## Band gap, electron affinity and surface energy for a set of films with (10-11) faces that contain antimony

What follows is a table of 6 films with (10-11) faces that contain antimony with their band gap, electron affinity and surface energy, each value calculated with PBEsol in VASP 6.6.1.

```
crystal	crystal structure	film	band gap (eV)	electron affinity (eV)	surface energy (J/m²)
BaCd2Sb2(10-11)	P-3m1	11.0 Å	0.5	3.335	0.3
CaZn2Sb2(10-11)	P-3m1	6.8 Å	0.5	3.812	0.4
Na3Sb(10-11)	P6_3/mmc	8.3 Å	0.3	2.464	0.4
CaCd2Sb2(10-11)	P-3m1	10.6 Å	0.5	3.899	0.6
SrZn2Sb2(10-11)	P-3m1	10.4 Å	0.3	3.896	0.6
SrSb2O6(10-11)	P-31m	14.0 Å	2.2	4.666	0.9
```

The surface energy follows the electron affinity fairly well, in the sense that crystals whose electron affinity is larger mostly have a higher surface energy too. BaCd2Sb2(10-11) and Na3Sb(10-11) go against the trend. With an electron affinity of 3.335 eV, BaCd2Sb2(10-11) lies above Na3Sb(10-11) at 2.464 eV, while its surface energy is lower, at 0.3 J/m² against 0.4 J/m². SrSb2O6(10-11) comes out with the highest surface energy in the table (0.9 J/m²), and BaCd2Sb2(10-11) with the lowest surface energy (0.3 J/m²).